Crystals of space group R-3m: density of states near the Fermi level and Fermi velocity

We calculated the density of states near the Fermi level and Fermi velocity of 7 crystals of space group R-3m with LDA. The calculations used CP2K. The table gives the results. The structures come from an earlier relaxation with r2SCAN. Unlike the other columns, the mean atomic mass needs no calculation. The formula gives it.

```
crystal	DOS within 0.2 eV of the Fermi level (states/eV per atom)	mean Fermi velocity (×10⁵ m/s)	mean atomic mass (u)
Ag	0.28	13.098	107.9
Zr2CN	0.26	8.118	52.1
NaMoO2	0.27	6.336	37.7
ZrTiC2	0.16	5.480	40.8
Ca2N	0.31	4.554	31.4
ZrVC2	0.45	3.944	41.5
TiCrC2	0.51	2.745	31.0
```

A trend links the two properties. When the mean atomic mass is higher, the Fermi velocity is usually higher as well. An exception is ZrVC2. Its mean atomic mass of 41.5 u is higher than the 37.7 u of NaMoO2. Its Fermi velocity of 3.944 ×10⁵ m/s is lower than the 6.336 ×10⁵ m/s of NaMoO2. The highest Fermi velocity in the table belongs to Ag (13.098 ×10⁵ m/s). The lowest Fermi velocity belongs to TiCrC2 (2.745 ×10⁵ m/s). On average, the Fermi velocity is 5.072 ×10⁵ m/s for the 4 crystals that contain carbon. For the rest, it is 7.996 ×10⁵ m/s.